Below are substitution energy and change in volume per atom for 17 point defects in crystals that contain titanium. Every value is a calculated result. The calculations used SevenNet-0 and were run in SevenNet.

| crystal | crystal structure | defect | substitution energy (eV) | change in volume (%) |
|---|---|---|---|---|
| Ti | hcp | Ga-doped, cell of 36 atoms | -1.47 | -0.743 |
| HfTi3N4 | R-3m | O-doped, cell of 32 atoms | -1.29 | -0.088 |
| ZrHfTiN3 | P3m1 | O-doped, cell of 24 atoms | -1.28 | 0.174 |
| TiFe | CsCl type | Pt-doped, cell of 32 atoms | -0.73 | 1.556 |
| Hf3TiC4 | R-3m | P-doped, cell of 32 atoms | -0.35 | 2.030 |
| TiNbCN | R3m | Hf-doped, cell of 28 atoms | -0.07 | 1.660 |
| TiZnO3 | R3c | In-doped, cell of 40 atoms | 0.27 | 1.373 |
| TiTa2MoC2 | P3m1 | Nb-doped, cell of 24 atoms | 0.43 | 0.674 |
| TiTaAl6 | Cmmm | Sn-doped, cell of 32 atoms | 0.83 | 1.666 |
| HfTiN2 | P4/mmm | C-doped, cell of 32 atoms | 1.22 | 0.271 |
| HfTiO4 | P2_12_12 | Nb-doped, cell of 24 atoms | 1.61 | 1.921 |
| ZrHf2TiO8 | I-4 | Nb-doped, cell of 24 atoms | 3.63 | 0.548 |
| Ti3CN2 | P-3m1 | Se-doped, cell of 24 atoms | 3.98 | 5.638 |
| SrTiO3 | I4/mcm | N-doped, cell of 40 atoms | 4.58 | 0.635 |
| TiSi3O8 | Immm | N-doped, cell of 36 atoms | 4.75 | 0.562 |
| Ba2ZrTiO6 | P4mm | N-doped, cell of 40 atoms | 5.11 | 0.581 |
| Sr2TiSnO6 | I4/m | Ag-doped, cell of 40 atoms | 6.71 | -0.620 |

No clear tendency links the change in volume per atom to the substitution energy in these data.

Each defect is neutral. Its energy is computed for exchange of atoms with the pure elements.